Using VASP 6.6.1 at the PBE level, we calculated the formation energy and degree of spin polarisation near the Fermi level of 8 crystals of space group P4/mmm that contain silicon. The results are tabulated below.

| crystal | formation energy (eV/atom) | degree of spin polarisation (%) |
|---|---|---|
| Ru6SiGe | 0.14 | 6 |
| Mn2HgSi | 0.06 | 44 |
| V2SiN | 0.00 | 13 |
| Mn2FeSiC | -0.15 | 42 |
| Fe2CoSi | -0.28 | 55 |
| AlNi6Si | -0.45 | 36 |
| Y2NiSiO6 | -2.49 | 49 |
| Ba2VSiO6 | -2.60 | 100 |

As a rule, though not in every case, the formation energy is lower where the degree of spin polarisation near the Fermi level is higher. Compare Mn2HgSi with AlNi6Si: the former has the higher degree of spin polarisation near the Fermi level, at 44 % against 36 %, but its formation energy of 0.06 eV/atom is higher than the -0.45 eV/atom of AlNi6Si. In terms of formation energy, the extremes are Ru6SiGe (0.14 eV/atom) and Ba2VSiO6 (-2.60 eV/atom).